The following table gives calculated minimum direct gaps for 8 crystals that contain indium. The calculations used PBE and were carried out with VASP. All calculations start from structures previously relaxed with PBEsol. Unlike the other columns, the mean atomic mass is obtained from the formula alone.

\begin{tabular}{lrr}
\hline
crystal & minimum direct gap (eV) & mean atomic mass (u) \\
\hline
GaInBi2O6 (P-6m2) & 1.97 & 70 \\
In2S3 (R-3c) & 0.81 & 65 \\
In2O3 (Ia-3) & 1.17 & 56 \\
GaInO3 (R32) & 1.88 & 47 \\
ScGaInN3 (P3m1) & 1.81 & 45 \\
BaIn2Si2O8 (P-3) & 3.22 & 42 \\
Sc2In2BN5 (Cm) & 0.79 & 40 \\
Al2GaInN4 (I-4) & 2.10 & 37 \\
\hline
\end{tabular}

In this table, the mean atomic mass and the minimum direct gap show no clear relation. For the 4 crystals that contain oxygen, the minimum direct gap averages 2.06 eV. The other crystals average 1.38 eV.